**Mean nearest-neighbour distance and surface energy in a set of films that contain nickel**

For 10 films that contain nickel, I calculated mean nearest-neighbour distance and surface energy with PW91 in SIESTA, and the table collects them.

```
crystal         crystal structure    film  mean nearest-neighbour distance (Å)  surface energy (J/m²)
Ni2CuIr(110)                 Pmmm   4.2 Å                                 2.52                  2.283
NiW(110)                   P4/mmm  11.3 Å                                 2.58                  2.915
NiCu2(001)                 I4/mmm  15.8 Å                                 2.50                  1.839
Ni3Mo(100)                   Pmmn   8.5 Å                                 2.48                  2.429
NiSi(001)                   P2_13   8.9 Å                                 2.34                  0.954
NiIrGe2(010)               P2_1/m   3.6 Å                                 2.39                  1.226
ZrNi(110)                    Cmcm   6.3 Å                                 2.57                  2.148
Li2NiAuO4(100)              I-4m2   4.3 Å                                 1.95                  0.535
Al3Ni2(0001)                P-3m1   4.9 Å                                 2.47                  1.716
Co2NiIr(110)                 Pmmm   4.2 Å                                 2.46                  2.351
```

Of all entries, NiW(110) shows the largest mean nearest-neighbour distance, 2.58 Å, and Li2NiAuO4(100) the smallest, 1.95 Å. By and large, the mean nearest-neighbour distance is larger for crystals whose surface energy is higher. Against the tendency, Ni3Mo(100) and ZrNi(110) stand the other way round in mean nearest-neighbour distance: Ni3Mo(100) has the higher surface energy (2.429 J/m² vs. 2.148 J/m²), but a mean nearest-neighbour distance of 2.48 Å, which is smaller than 2.57 Å.